The 7 crystals of space group Cm that contain sulfur in the table come with their minimum direct gap and effective electron mass. These are PBEsol results from VASP.

| crystal | minimum direct gap (eV) | electron mass (mₑ) |
|---|---|---|
| In2Sb2Te3S3 | 0.682 | 0.27 |
| Ge3Te2S | 0.437 | 0.18 |
| Cd5PbSe4S2 | 1.300 | 0.20 |
| Mg5PbSe3S3 | 2.505 | 0.34 |
| Hg4Te2SeS | 1.163 | 0.48 |
| Cd10Se9S | 0.503 | 0.05 |
| Zn2Cd2Te3S | 0.480 | 0.08 |

A larger effective electron mass mostly goes with a larger minimum direct gap here. Ge3Te2S and Cd10Se9S go against this tendency. Ge3Te2S has the larger effective electron mass (0.18 mₑ against 0.05 mₑ), but its minimum direct gap is smaller (0.437 eV against 0.503 eV). Averaged over the 4 crystals that contain selenium, the minimum direct gap is 1.368 eV. For the rest it is 0.533 eV.